# Crystals of three elements, calculated shear modulus, volume per atom, effective hole mass and formation energy

We calculated the shear modulus, volume per atom, effective hole mass and formation energy of 8 crystals of three elements with PBE, using GPAW. The results are collected in the table. Volumes from PBE tend to be slightly larger than measured ones, which makes the densities slightly too low.

| crystal | shear modulus (GPa) | volume per atom (Å³) | hole mass (mₑ) | formation energy (eV/atom) |
|---|---|---|---|---|
| Si2CO6 (C2) | 63.5 | 10.7 | 2.7 | -2.0459 |
| AlInO3 (R3c) | 95.8 | 10.6 | 2.7 | -2.1940 |
| HfSiO4 (Cmmm) | 131.8 | 10.5 | 1.7 | -2.8196 |
| ZrCoAs (half-Heusler) | 82.3 | 16.6 | 1.2 | -0.8807 |
| ScInN2 (R3m) | 46.6 | 15.2 | 0.9 | -0.7426 |
| Zn3CdS4 (P3m1) | 27.3 | 21.5 | 0.5 | -0.7589 |
| MgZnSe2 (Pmc2_1) | 19.8 | 25.2 | 0.4 | -0.9732 |
| AlInAs2 (P-4m2) | 31.9 | 26.3 | 0.1 | -0.3551 |

The shear modulus ranged from 19.8 GPa for MgZnSe2 to 131.8 GPa for HfSiO4. On the whole, the shear modulus tended to be lower where the volume per atom was larger. The trend did not hold for ZrCoAs and Si2CO6: ZrCoAs had the larger volume per atom (16.6 Å³, against 10.7 Å³ for Si2CO6), but its shear modulus, 82.3 GPa, was higher than that of Si2CO6, 63.5 GPa. Si2CO6 and HfSiO4 had nearly the same volume per atom (10.7 Å³ and 10.5 Å³) but clearly different shear moduli (63.5 GPa and 131.8 GPa).